Results for crystals of space group Pm: volume per atom, density and formation energy

For 8 crystals of space group Pm, the volume per atom, density and formation energy were calculated with GPAW 26.7.0 at the PBEsol level. The results are given in the table. The column for the mean atomic mass is given by the formula and does not depend on the calculations.

```
crystal      volume per atom (Å³)  density (g/cm³)  mean atomic mass (u)  formation energy (eV/atom)
PdPt2IrSi4                   14.6            11.36                 100.1                     -0.7192
Pb6Te2Se3S                   29.4             8.32                 147.3                     -0.4685
In5Cu3                       19.6             8.10                  95.6                      0.0651
ZrCu2PbSe4                   22.1             6.98                  92.7                     -0.6291
SiGe3Sn6                     29.5             5.40                  95.8                      0.0619
Al2GaIn3As6                  25.4             5.00                  76.5                     -0.2757
HfSi4GeN8                    11.8             4.79                  34.0                     -0.9555
Zr2Si3GeN8                   12.8             4.19                  32.2                     -1.0092
```

The volume per atom and the formation energy are found to rise together in most cases. Not every pair fits. For Pb6Te2Se3S the volume per atom is 29.4 Å³ and the formation energy is -0.4685 eV/atom. For In5Cu3 they are 19.6 Å³ and 0.0651 eV/atom. The formation energy of Pb6Te2Se3S is lower, although its volume per atom is larger. Of all entries, SiGe3Sn6 has the largest volume per atom and HfSi4GeN8 the smallest, with 29.5 Å³ and 11.8 Å³ respectively. When the crystals are divided according to whether they contain silicon, mean volumes per atom of 17.2 Å³ (for the 4 that do) and 24.1 Å³ (for the others) are found. A pair with closely matching volumes per atom is formed by Pb6Te2Se3S (29.4 Å³) and SiGe3Sn6 (29.5 Å³). Their formation energies are nevertheless clearly apart, at -0.4685 eV/atom and 0.0619 eV/atom.